**Point defects in crystals that contain silicon: maximum atomic spin moment and maximum gap near the Fermi level**

The values of maximum atomic spin moment and maximum gap near the Fermi level in the table come from HSE06@PBE calculations in GPAW 26.7.0 on 8 point defects in crystals that contain silicon. We take the crystal structures as relaxed with r2SCAN and do not relax them again.

\begin{tabular}{lrrrr}
\hline
crystal & crystal structure & defect & max. spin moment of an atom (μB) & max. gap near the Fermi level (eV) \\
\hline
SnSiO4 & C222\_1 & Si vacancy, cell of 23 atoms & 0.687 & 2.38 \\
SiO2 & C2 & 6.25\% N & 0.283 & 3.84 \\
ZnSiO3 & Imm2 & P-doped, cell of 50 atoms & 0.251 & 1.64 \\
K3SiF7 & P4/mbm & F vacancy (3-fold site), cell of 43 atoms & 0.234 & 4.60 \\
Si3Ge3N8 & P-6 & C-doped, cell of 28 atoms & 0.231 & 1.90 \\
La2Si2O7 & P2\_1/m & 12.5\% Bi & 0.184 & 3.22 \\
BaSi6N8 & Imm2 & 12.5\% C & 0.184 & 2.48 \\
Si2GeN4 & P1 & N vacancy (site 8 of 16), cell of 27 atoms & 0.158 & 2.23 \\
\hline
\end{tabular}

The table places the F vacancy in K3SiF7 at the top in maximum gap near the Fermi level, with 4.60 eV, and P-doped ZnSiO3 at the bottom, with 1.64 eV. Sorting by the maximum gap near the Fermi level leaves the maximum atomic spin moment without any clear pattern. The mean maximum gap near the Fermi level reaches 2.20 eV among the 3 crystals that contain nitrogen and 3.14 eV among the rest.